This table holds calculated lattice parameter a and formation energy for 11 crystals of the Cu3Au type. The method is r2SCAN+rVV10, and the program is VASP.

| crystal | a (Å) | formation energy (eV/atom) |
|---|---|---|
| ZrRh3 | 3.9238 | -0.745 |
| YAl3 | 4.2343 | -0.452 |
| YPb3 | 4.8391 | -0.404 |
| Ti3Au | 4.0436 | -0.268 |
| InAu3 | 4.1760 | -0.122 |
| Ag3Pd | 4.0322 | -0.069 |
| MnCo3 | 3.5930 | -0.002 |
| ThSc3 | 4.7231 | 0.016 |
| AlPb3 | 4.8303 | 0.214 |
| NiAg3 | 3.9428 | 0.215 |
| Al3Pb | 4.3390 | 0.368 |

In this table, lattice parameter a and formation energy show no clear relation.